**Defect formation energy, maximum shift of a host atom and outward shift of the neighbours for a set of point defects in crystals that contain phosphorus**

This table holds the defect formation energy, maximum shift of a host atom and outward shift of the neighbours of 13 point defects in crystals that contain phosphorus. All values were computed in UPET at the PET-MAD-S 1.6 level.

```
crystal      crystal structure                                               defect  defect formation energy (eV)  max. shift of a host atom (Å)  mean outward shift of neighbours (Å)
SrPd2AsP                  I4mm                          P vacancy, cell of 24 atoms                         1.580                           0.42                                  0.32
GaB5PN5                   P3m1                          P vacancy, cell of 47 atoms                         1.375                           0.34                                 -0.14
NbPS                      Immm                          P vacancy, cell of 29 atoms                         1.535                           0.32                                  0.00
Ga4In2Sb3P3               Pmm2    Ga-on-Sb antisite (site 2 of 2), cell of 24 atoms                         0.873                           0.26                                 -0.18
InP                  rock salt                   In-on-P antisite, cell of 32 atoms                         0.603                           0.17                                  0.17
CaAg2P2                 I4/mmm                  Ca-on-Ag antisite, cell of 25 atoms                        -1.119                           0.13                                  0.06
CaCuP                 P6_3/mmc                   Cu-on-P antisite, cell of 24 atoms                         3.434                           0.10                                  0.10
Cu3P                     P-3c1           Cu vacancy (next to 3 P), cell of 23 atoms                        -0.005                           0.07                                 -0.06
Ca3Zn2Cu2P4              P-3m1  Ca vacancy (next to 6 Cu and 6 P), cell of 32 atoms                         3.852                           0.06                                 -0.01
MoP                    WC type                         Mo vacancy, cell of 35 atoms                         0.357                           0.06                                 -0.05
SnP                  rock salt                          P vacancy, cell of 31 atoms                         1.074                           0.04                                  0.04
Al5GaAs5P                   Pm    Ga-on-Al antisite (site 1 of 5), cell of 24 atoms                         0.371                           0.01                                  0.00
GaAlP2                   P-4m2                  Al-on-Ga antisite, cell of 32 atoms                        -0.439                           0.00                                  0.00
```

The largest outward shift of the neighbours in the set belongs to the P vacancy in SrPd2AsP at 0.32 Å, the smallest to the Ga-on-Sb antisite in Ga4In2Sb3P3 at -0.18 Å. Sorted by defect formation energy, the crystals show no clear pattern in their outward shifts of the neighbours. The mean outward shift of the neighbours is -0.08 Å for the 4 crystals that contain gallium and 0.06 Å for those that do not.

The defects are neutral, and their energies are for atoms exchanged with the pure elements.